# Calculated maximum atomic spin moment and degree of spin polarisation near the Fermi level of crystals of space group R-3m

The calculations used PBE in FLEUR and cover 9 crystals of space group R-3m. For each, the table gives the maximum atomic spin moment and degree of spin polarisation near the Fermi level. The calculations used structures that had previously been relaxed with LDA.

```
crystal     max. spin moment of an atom (μB)  degree of spin polarisation (%)
Sm2YZn4Cd                              5.578                            69.74
CoNiPt2Si2                             1.600                            52.26
NiPd                                   0.822                            75.49
MnW3                                   1.461                            36.17
CoPt                                   1.869                            62.84
NiPt                                   0.758                            60.57
NaSmS2                                 5.245                           100.00
FeW3                                   2.145                            28.87
TaCrC2                                 1.569                            32.22
```

The highest degree of spin polarisation near the Fermi level in the table belongs to NaSmS2, at 100.00 %, and the lowest degree of spin polarisation near the Fermi level to FeW3, at 28.87 %. We find no clear link between the degree of spin polarisation near the Fermi level and the maximum atomic spin moment in this set.